## The density, lattice parameter a and band gap of crystals of space group P4_12_12 that contain oxygen compared

Consider the 7 crystals of space group P4_12_12 that contain oxygen in the table below, whose density, lattice parameter a and band gap have been obtained from r2SCAN calculations run in VASP 6.6.1. Note that the column for the mean atomic mass comes from the formula alone and not from the calculations.

| crystal | density (g/cm³) | a (Å) | mean atomic mass (u) | band gap (eV) |
|---|---|---|---|---|
| TeO2 | 5.92 | 4.83 | 53.2 | 3.42 |
| GeO2 | 3.94 | 4.98 | 34.9 | 4.13 |
| CO2 | 3.23 | 4.03 | 14.7 | 7.36 |
| LiScO2 | 2.70 | 5.60 | 21.0 | 4.84 |
| LiAlO2 | 2.64 | 5.15 | 16.5 | 5.54 |
| SiO2 | 2.31 | 4.99 | 20.0 | 6.33 |
| TiO2 | 1.82 | 5.91 | 26.6 | 3.76 |

Of all the crystals in the table, TiO2 has the largest lattice parameter a, 5.91 Å, and CO2 the smallest, 4.03 Å. The lattice parameter a and the density tend to move in opposite directions: where the lattice parameter a is larger, the density is usually lower. A case that runs against it is LiScO2, whose lattice parameter a of 5.60 Å exceeds the 4.99 Å of SiO2, while its density of 2.70 g/cm³ is higher than the value for SiO2, 2.31 g/cm³. Along CO2 4.03 Å, SiO2 4.99 Å, GeO2 4.98 Å, where only one element is exchanged for its neighbour in the same group, the lattice parameter a changes direction along the way.